**Calculated mean nearest-neighbour distance and density of crystals of space group P4/mmm**

This entry collects mean nearest-neighbour distance and density for 12 crystals of space group P4/mmm. The values come from r2SCAN calculations carried out in VASP. The mean atomic mass given for each crystal follows from its formula alone.

| crystal | mean nearest-neighbour distance (Å) | density (g/cm³) | mean atomic mass (u) |
|---|---|---|---|
| In2Ru | 2.7432 | 8.7 | 110.2 |
| LaGa5Pt | 2.7414 | 8.2 | 97.5 |
| Lu2Ga8Co | 2.7010 | 8.6 | 87.9 |
| NiTc | 2.5370 | 10.6 | 77.8 |
| Al2CoRu | 2.5095 | 7.2 | 53.5 |
| Al4Ni3Ru | 2.4979 | 6.6 | 48.1 |
| Ca2MgSbN | 2.4959 | 3.8 | 48.0 |
| Mg2SO | 2.3759 | 2.9 | 24.2 |
| SnPbSO2 | 2.3083 | 7.7 | 78.0 |
| BaSr2Pb3O9 | 2.2971 | 7.7 | 71.9 |
| ScHfN2 | 2.2485 | 9.2 | 62.9 |
| K2TaNbO6 | 2.1666 | 5.8 | 44.8 |

On the whole, the mean atomic mass tends to be higher where the density is higher. NiTc and LaGa5Pt run against this trend. The density of NiTc is higher (10.6 g/cm³ versus 8.2 g/cm³), while its mean atomic mass is lower (77.8 u versus 97.5 u). The lower density of LaGa5Pt compared with NiTc, despite its heavier atoms, comes from its larger volume per atom, 19.764 Å³ against 12.272 Å³. As density is mean atomic mass over volume per atom, this accounts for the difference. The same departure is seen for ScHfN2 relative to SnPbSO2, where ScHfN2 has the higher density (9.2 g/cm³ against 7.7 g/cm³) and yet a mean atomic mass that is lower (62.9 u versus 78.0 u). Density is mean atomic mass over volume per atom. For SnPbSO2 the volume per atom is 16.874 Å³ and for ScHfN2 it is 11.398 Å³, and this difference outweighs the heavier atoms of SnPbSO2, which is why SnPbSO2 is the less dense of the pair. The density is highest for NiTc, at 10.6 g/cm³, and lowest for Mg2SO, at 2.9 g/cm³.